# Computed density, mean nearest-neighbour distance and formation energy of crystals of space group Imm2 that contain carbon

We run GPAW with PBEsol on 12 crystals of space group Imm2 that contain carbon and report their calculated density, mean nearest-neighbour distance and formation energy in the table.

| crystal | density (g/cm³) | mean nearest-neighbour distance (Å) | formation energy (eV/atom) |
|---|---|---|---|
| Ge7C3 | 5.71 | 2.006 | 0.4528 |
| Si5Ge3C2 | 3.96 | 2.093 | 0.2087 |
| Si3Ge2C | 3.94 | 2.078 | 0.1615 |
| Si7C3 | 2.87 | 1.999 | 0.1492 |
| Si5Ge4C | 3.94 | 2.207 | 0.1443 |
| Si5GeC4 | 3.65 | 1.942 | 0.0147 |
| LiCuB2C2 | 3.96 | 1.757 | -0.0683 |
| HfTaWC3 | 14.50 | 2.208 | -0.5309 |
| Hf2Ta2WC5 | 14.21 | 2.224 | -0.6597 |
| TiTaNbC3 | 9.30 | 2.184 | -0.7880 |
| Zr3Hf2SiCN3 | 8.96 | 2.279 | -1.2926 |
| SiCO4 | 2.32 | 1.434 | -1.7801 |

The density ranges from 2.32 g/cm³ for SiCO4 to 14.50 g/cm³ for HfTaWC3. A larger mean nearest-neighbour distance tends to go with a higher density in this set.

One exception involves Si5Ge4C and Ge7C3. The mean nearest-neighbour distance of Si5Ge4C is larger (2.207 Å against 2.006 Å), but its density is lower (3.94 g/cm³ against 5.71 g/cm³). The tendency also fails for Si3Ge2C and LiCuB2C2. Here Si3Ge2C reaches 2.078 Å in mean nearest-neighbour distance against 1.757 Å for LiCuB2C2, so its mean nearest-neighbour distance is larger, yet its density is lower, with 3.94 g/cm³ against 3.96 g/cm³. Compare Si5Ge4C and HfTaWC3: the mean nearest-neighbour distance is almost equal (2.207 Å, 2.208 Å), whereas the density differs clearly (3.94 g/cm³, 14.50 g/cm³).